Bulk modulus, volume per atom and shear modulus for crystals of space group I-42m that contain sulfur

Listed: bulk modulus, volume per atom and shear modulus of 6 crystals of space group I-42m that contain sulfur. All values were calculated with PBEsol in Quantum ESPRESSO 7.5.

| crystal | bulk modulus (GPa) | volume per atom (Å³) | shear modulus (GPa) |
|---|---|---|---|
| Li2ZnSnS4 | 45 | 20.74 | 19 |
| ZnAg2SnS4 | 67 | 22.17 | 19 |
| HfCu2HgS4 | 79 | 20.64 | 15 |
| MgCu2SiS4 | 85 | 18.22 | 30 |
| Cu2HgSiS4 | 86 | 18.75 | 30 |
| Pt4TeS3 | 128 | 20.20 | 25 |

As a rule, the volume per atom falls as the shear modulus rises in this table. Against the tendency, the volume per atom of ZnAg2SnS4 is larger than that of HfCu2HgS4 (22.17 Å³ against 20.64 Å³), although ZnAg2SnS4 has the higher shear modulus (19 GPa against 15 GPa). Volume per atom: maximum for ZnAg2SnS4 (22.17 Å³), minimum for MgCu2SiS4 (18.22 Å³). Mean volume per atom: 19.20 Å³ for the 3 crystals that contain copper, 21.04 Å³ for all others. Calculations like these leave open whether all of the crystals can be made, and some of them exist only on paper.